## Table of electron affinity, ionisation energy and band gap for sheets that contain selenium

This table holds 12 sheets that contain selenium. For each one it gives the electron affinity, ionisation energy and band gap, as calculated with rSCAN in VASP. The crystal structures were relaxed beforehand with PBE+D3(BJ).

| crystal | form | electron affinity (eV) | ionisation energy (eV) | band gap (eV) |
|---|---|---|---|---|
| Bi4Te2Se3S | 2 layers | 4.855 | 5.471 | 0.6 |
| HfSe2 | 4 layers | 5.144 | 5.806 | 0.7 |
| Bi2Te2Se | parallel, Te over Te | 4.462 | 5.404 | 0.9 |
| Sb2Se3 | 2 layers | 4.222 | 5.181 | 1.0 |
| MoSe2 | 4 layers | 4.213 | 5.172 | 1.0 |
| BiSbTe2Se | single layer | 4.315 | 5.314 | 1.0 |
| Sn2Se3S | single layer | 5.294 | 6.332 | 1.0 |
| WSe2 | 4 layers | 3.928 | 5.059 | 1.1 |
| WSeS | 2 layers | 3.529 | 4.715 | 1.2 |
| InSe | 3 layers | 4.601 | 5.793 | 1.2 |
| In2SeS | 2 layers | 4.670 | 6.274 | 1.6 |
| GaInSeS | single layer | 4.405 | 6.171 | 1.8 |

The ionisation energy and the electron affinity tend to rise together. A higher ionisation energy usually comes with a larger electron affinity. Bi4Te2Se3S and GaInSeS are a counterexample. With 6.171 eV against 5.471 eV, GaInSeS has the higher ionisation energy. But its electron affinity is smaller: 4.405 eV, against 4.855 eV for Bi4Te2Se3S. Compare In2SeS with HfSe2 as well. Their ionisation energies are 6.274 eV and 5.806 eV, so the ionisation energy of In2SeS is higher. Their electron affinities are 4.670 eV and 5.144 eV. The electron affinity of In2SeS is thus smaller, which again goes against the trend. The ionisation energy is highest for Sn2Se3S (6.332 eV) and lowest for WSeS (4.715 eV). Of the crystals here, 3 contain indium. For them the mean ionisation energy is 6.079 eV, against 5.384 eV for the others.